### Calculation of substitution energy, distance to the site's neighbours and change in volume per atom for boron-doped crystals

In the table, calculated values of the substitution energy, distance to the site's neighbours and change in volume per atom are given for 7 boron-doped crystals. The calculations were performed with UPET at the PET-OMat-S level.

```
crystal    crystal structure                     defect  substitution energy (eV)  mean distance to neighbours (Å)  change in volume (%)
Nb4C3                   R-3m  B-doped, cell of 28 atoms                      0.14                           2.2791                 0.555
Si5Sn                  P-3m1  B-doped, cell of 36 atoms                      0.18                           2.1994                -2.264
Nb2AlC              P6_3/mmc  B-doped, cell of 32 atoms                      0.32                           2.2249                 0.539
SiGe5Sn2                 I-4  B-doped, cell of 32 atoms                      0.80                           2.1531                -2.969
Ge                  P6_3/mmc  B-doped, cell of 48 atoms                      0.91                           2.1583                -2.426
SiP2                    Pa-3  B-doped, cell of 24 atoms                      1.64                           2.1033                -1.909
HfSi2SnO8              I-4m2  B-doped, cell of 36 atoms                      3.50                           1.5165                -1.145
```

Among the crystals listed, the substitution energy is highest for B-doped HfSi2SnO8, at 3.50 eV, and lowest for B-doped Nb4C3, at 0.14 eV. Crystals with a higher substitution energy tend to have a smaller distance to the site's neighbours. A departure from this tendency is seen for B-doped Nb2AlC and B-doped Si5Sn. Although the substitution energy of B-doped Nb2AlC (0.32 eV) is higher than that of B-doped Si5Sn (0.18 eV), its distance to the site's neighbours is larger, at 2.2249 Å against 2.1994 Å. The mean substitution energy is 1.53 eV for the 4 crystals that contain silicon and 0.46 eV for those that do not.

Only neutral defects are treated here, and the pure elements serve as the reservoir for exchanged atoms in the energies.